### Density, minimum direct gap and lattice parameter a of crystals with the zinc-blende structure from calculation

This table holds calculated values, not measured ones: the density, minimum direct gap and lattice parameter a of 10 crystals with the zinc-blende structure, obtained with HSE06 in VASP 6.6.1. Unlike the other columns, the mean atomic mass follows from the formula alone.

| crystal | mean atomic mass (u) | density (g/cm³) | minimum direct gap (eV) | a (Å) |
|---|---|---|---|---|
| BP | 20.89 | 3.008 | 4.4 | 4.52 |
| CaTe | 83.84 | 3.115 | 3.9 | 7.10 |
| SiGe | 50.36 | 3.918 | 2.6 | 5.55 |
| ZnS | 48.72 | 4.065 | 3.3 | 5.42 |
| GaP | 50.35 | 4.110 | 2.8 | 5.46 |
| ZnSe | 72.18 | 5.184 | 2.4 | 5.70 |
| GaSb | 95.74 | 5.507 | 0.8 | 6.14 |
| ZnTe | 96.49 | 5.527 | 2.2 | 6.14 |
| InAs | 94.87 | 5.545 | 0.4 | 6.10 |
| InSb | 118.29 | 5.609 | 0.3 | 6.54 |

On the whole, the lattice parameter a is larger where the mean atomic mass is higher, though not in every case. ZnTe and CaTe go against this: with 96.49 u against 83.84 u, ZnTe has the higher mean atomic mass, while its lattice parameter a (6.14 Å) is smaller than that of CaTe (7.10 Å).